Crystals that contain nitrogen: basal-plane Drude plasma energy and Young's modulus

The table lists the basal-plane Drude plasma energy and Young's modulus of 11 crystals that contain nitrogen, calculated with r2SCAN in the unnamed plane-wave code.

| crystal | basal-plane Drude plasma energy (eV) | Young's modulus (GPa) |
|---|---|---|
| TiNbCN (P4/mmm) | 7.423 | 491.3 |
| WN (WC type) | 8.376 | 472.4 |
| MoN (WC type) | 7.337 | 461.4 |
| Hf2TiCN2 (P-3m1) | 5.955 | 458.2 |
| Zr3CN2 (I4/mmm) | 7.170 | 427.3 |
| ZrTiN2 (P4/mmm) | 7.754 | 423.8 |
| HfNbCN (P3m1) | 2.648 | 404.8 |
| Ta2WN3 (P-6) | 4.416 | 383.0 |
| TaN (wurtzite) | 1.935 | 216.6 |
| Ti2Mo2CN (I-4m2) | 3.487 | 213.7 |
| Mg2Ni3N (R-3m) | 3.714 | 142.5 |

The lowest Young's modulus belongs to Mg2Ni3N (142.5 GPa), the highest Young's modulus to TiNbCN (491.3 GPa). In most cases, a crystal with a higher Young's modulus also shows a higher basal-plane Drude plasma energy. The tendency does not hold for MoN and ZrTiN2. Although MoN has a higher Young's modulus (461.4 GPa against 423.8 GPa), its basal-plane Drude plasma energy is lower than that of ZrTiN2 (7.337 eV against 7.754 eV). Some of these crystals exist only on paper, and calculations like these cannot show whether all of them can be made.